**Calculated densities of states near the Fermi level for crystals that contain phosphorus**

The densities of states near the Fermi level tabulated here were calculated for 10 crystals that contain phosphorus. The calculations used LDA and were run in Quantum ESPRESSO 7.5. Each structure had already been relaxed with PBEsol, and these calculations were performed on the resulting geometries. Of the quantities tabulated, only the mean atomic mass is obtained from the formula rather than calculated.

```
crystal    structure  mean atomic mass (u)  DOS within 0.2 eV of the Fermi level (states/eV per atom)
In4Sb3P         P3m1                   107                                                      0.060
B4PN3           P3m1                    15                                                      0.070
GaSb2AsP2       P3m1                    75                                                      0.213
ZnAuP3          C2/m                    71                                                      0.245
Sc2Hf3PC4        R3m                    70                                                      0.264
CdGeP2           R3m                    62                                                      0.265
Ni2PF           R-3m                    42                                                      0.374
AlIn4Sb4P       P4mm                   100                                                      0.459
NiPdP          P-62m                    65                                                      0.628
TiWPS          P-6m2                    74                                                      0.735
```

Of the crystals listed, TiWPS has the highest density of states near the Fermi level, at 0.735 states/eV per atom, and In4Sb3P the lowest density of states near the Fermi level, at 0.060 states/eV per atom. Within this set, knowing the density of states near the Fermi level of a crystal says little about its mean atomic mass.